# Crystals that contain molybdenum and their volume per atom, density and net spin moment per atom

The table below lists volume per atom, density and net spin moment per atom for 7 crystals that contain molybdenum. All values are calculated, using r2SCAN in VASP.

```
crystal    structure  volume per atom (Å³)  density (g/cm³)  net moment per atom (μB)
CsFeMo2O8      P-3m1                 18.87             3.73                      0.42
AlMo4S8        F-43m                 17.98             4.74                      0.08
Hf2NbMoO8       C222                 13.56             6.88                      0.25
Sr2NiMoO6       I4/m                 12.15             5.82                      0.20
Nb3MoO8         Cmmm                 11.75             5.92                      0.22
MoO2          rutile                 11.46             6.18                      0.67
ZrHf2MoO8      P-42m                 10.79             8.62                      0.17
```

Crystals with a larger volume per atom mostly have a lower density. It's a tendency, not a rule. The trend breaks for Hf2NbMoO8 and Nb3MoO8. Their volumes per atom are 13.56 Å³ and 11.75 Å³, their densities 6.88 g/cm³ and 5.92 g/cm³. So Hf2NbMoO8 has the larger volume per atom but a higher density. The atoms of Hf2NbMoO8 weigh 56.15 u on average, those of Nb3MoO8 only 41.89 u. So Hf2NbMoO8 is denser, although its volume per atom is larger.